**Calculated elastic constant C44, elastic constant C13, density and Poisson's ratio for crystals of space group R3m**

This table contains calculated values of elastic constant C44, elastic constant C13, density and Poisson's ratio for 7 crystals of space group R3m. The calculations used PET-MAD-S 1.6 and were carried out in UPET 0.3.1.

\begin{tabular}{lrrrr}
\hline
crystal & C44 (GPa) & C13 (GPa) & density (g/cm³) & Poisson's ratio \\
\hline
Zr2Si3GeN8 & 98.24 & 137 & 5.147 & 0.3135 \\
ZnCdSe2 & 17.67 & 36 & 5.425 & 0.3314 \\
TlSiP & 27.66 & 35 & 5.890 & 0.2865 \\
Al3In2As3P2 & 31.41 & 35 & 4.128 & 0.2726 \\
GaIn6As7 & 22.33 & 32 & 5.508 & 0.3023 \\
YZrHCl & 37.23 & 25 & 4.620 & 0.2633 \\
Hg2PBr & 6.53 & 12 & 7.134 & 0.3444 \\
\hline
\end{tabular}

On the whole, density decreases as elastic constant C44 increases. Entries with a higher elastic constant C44 mostly show a lower density. Zr2Si3GeN8 and Al3In2As3P2 deviate from this tendency. Zr2Si3GeN8 has the higher elastic constant C44 of the two (98.24 GPa against 31.41 GPa), yet its density is higher than that of Al3In2As3P2 (5.147 g/cm³ against 4.128 g/cm³).

The comparison of TlSiP with ZnCdSe2 gives a further deviation. Although the elastic constant C44 of TlSiP is higher (27.66 GPa against 17.67 GPa), the density of TlSiP is higher (5.890 g/cm³ against 5.425 g/cm³). Of all entries, Hg2PBr has the highest density, 7.134 g/cm³, and Al3In2As3P2 the lowest, 4.128 g/cm³.